Point defects in crystals that contain gallium: distance to the site's neighbours and maximum gap near the Fermi level

Calculations with PBEsol in the unnamed code gave the distance to the site's neighbours and maximum gap near the Fermi level listed here. The table holds 15 point defects in crystals that contain gallium.

| crystal | crystal structure | defect | mean distance to neighbours (Å) | max. gap near the Fermi level (eV) |
|---|---|---|---|---|
| Al3GaO6 | Cm | Si-doped, cell of 30 atoms | 1.84 | 3.483 |
| GaAl3N4 | Pm | Si-doped, cell of 32 atoms | 1.79 | 3.382 |
| Ca2Ga2O5 | Ima2 | Al-doped, cell of 36 atoms | 1.94 | 2.576 |
| AlGa3O6 | Cm | Si-doped, cell of 30 atoms | 1.66 | 2.565 |
| NbGa2SbO8 | Cm | Sn-doped, cell of 48 atoms | 2.06 | 1.949 |
| ZnAlGaSe4 | I-4 | Cd-doped, cell of 35 atoms | 2.61 | 1.792 |
| GaInO3 | R3c | 12.5% Zn | 2.10 | 1.584 |
| Sc2GaInN4 | R-3m | Si-doped, cell of 32 atoms | 2.03 | 1.523 |
| Ga3InN4 | P6_3mc | Al-doped, cell of 32 atoms | 1.91 | 1.231 |
| InGaZnO4 | R3m | Hf-doped, cell of 49 atoms | 2.11 | 1.211 |
| ScGa2InO6 | P-3m1 | Pb-doped, cell of 30 atoms | 2.19 | 0.983 |
| GaInP2 | P-4m2 | Cd-doped, cell of 32 atoms | 2.52 | 0.908 |
| Ga5As4P | Cm | Si-doped, cell of 50 atoms | 2.37 | 0.703 |
| Ga2AsP | Cm | 25% Se, −0.75% biaxial strain in the (11-20) plane | 2.52 | 0.525 |
| GaCuS2 | I-42d | Pb-doped, cell of 32 atoms | 2.74 | 0.480 |

Compare maximum gap near the Fermi level and distance to the site's neighbours. In most cases, the crystal with the larger maximum gap near the Fermi level has the smaller distance to the site's neighbours. Cd-doped ZnAlGaSe4 and Hf-doped InGaZnO4 are one exception. The maximum gap near the Fermi level of Cd-doped ZnAlGaSe4 is larger (1.792 eV against 1.211 eV). But its distance to the site's neighbours is larger (2.61 Å against 2.11 Å).